### Crystals of space group Pc that contain platinum: calculated formation energy and band gap

The following table summarizes the formation energy and band gap of 6 crystals of space group Pc that contain platinum, as calculated with VASP at the PBEsol level. Unlike the other columns, the mean atomic mass is determined by the composition alone and was not calculated.

| crystal | formation energy (eV/atom) | band gap (eV) | mean atomic mass (u) |
|---|---|---|---|
| PdPtCl4 | -0.46 | 1.2 | 74 |
| PdPtBr4 | -0.41 | 1.0 | 104 |
| PdPtI4 | -0.40 | 0.6 | 135 |
| Pt2GeCO2 | -0.42 | 0.6 | 84 |
| Mn2Fe2CoNiPt2 | 0.09 | 0.0 | 91 |
| CoNi2PdPt | 0.03 | 0.0 | 96 |

A larger band gap is generally accompanied by a lower formation energy, although the trend is not strict. A deviation is observed for PdPtBr4 compared with Pt2GeCO2. Its band gap is larger (1.0 eV against 0.6 eV), but its formation energy (-0.41 eV/atom) is higher than that of Pt2GeCO2 (-0.42 eV/atom). The band gap falls consistently along the series PdPtCl4 1.2 eV, PdPtBr4 1.0 eV, PdPtI4 0.6 eV, in which one element is exchanged for the one below it in the same group. It should be kept in mind that such calculations give no indication of whether every one of these crystals can be synthesized. Some are known only on paper.